For 14 crystals that contain manganese, the mean nearest-neighbour distance, maximum atomic spin moment and density of states near the Fermi level were calculated with PBE using VASP, and the results are given in the following table.

| crystal | mean nearest-neighbour distance (Å) | max. spin moment of an atom (μB) | DOS within 0.2 eV of the Fermi level (states/eV per atom) |
|---|---|---|---|
| MnMoB8 (P2/m) | 1.8255 | 0.7 | 0.13 |
| LaMnCo (Imma) | 2.7151 | 2.8 | 0.88 |
| Gd2MnAlO6 (R-3) | 1.9972 | 6.8 | 0.36 |
| MnO (C2/m) | 1.9866 | 3.6 | 0.56 |
| MnFe3Pd4 (I4/mmm) | 2.6951 | 3.6 | 0.89 |
| Mn2PI (P-6m2) | 2.6144 | 3.6 | 0.74 |
| Mn4AlGaB4 (C2/m) | 2.0061 | 0.5 | 0.54 |
| NbMnRu2 (Heusler) | 2.6816 | 3.5 | 0.74 |
| MnZnPI (P3m1) | 2.5593 | 4.2 | 0.24 |
| MnO2 (fluorite) | 2.0687 | 3.2 | 0.32 |
| MnGa (P2_13) | 2.5492 | 2.8 | 0.87 |
| Mn3Ni5 (Im-3m) | 2.4950 | 3.5 | 0.82 |
| SrMnSn2 (I4/mmm) | 2.9948 | 3.5 | 0.82 |
| MnZnNi2 (Pmmm) | 2.5202 | 3.4 | 0.44 |

- Knowing the maximum atomic spin moment of a crystal in this table gave little indication of its mean nearest-neighbour distance.
- The 3 crystals that contain oxygen had a mean maximum atomic spin moment of 4.5 μB, compared with 2.9 μB for the others.
- Of the crystals in the table, Gd2MnAlO6 had the largest maximum atomic spin moment, at 6.8 μB, and Mn4AlGaB4 the smallest, at 0.5 μB.

It should be kept in mind that calculations of this kind did not establish that each crystal could be prepared, and some existed only in theory.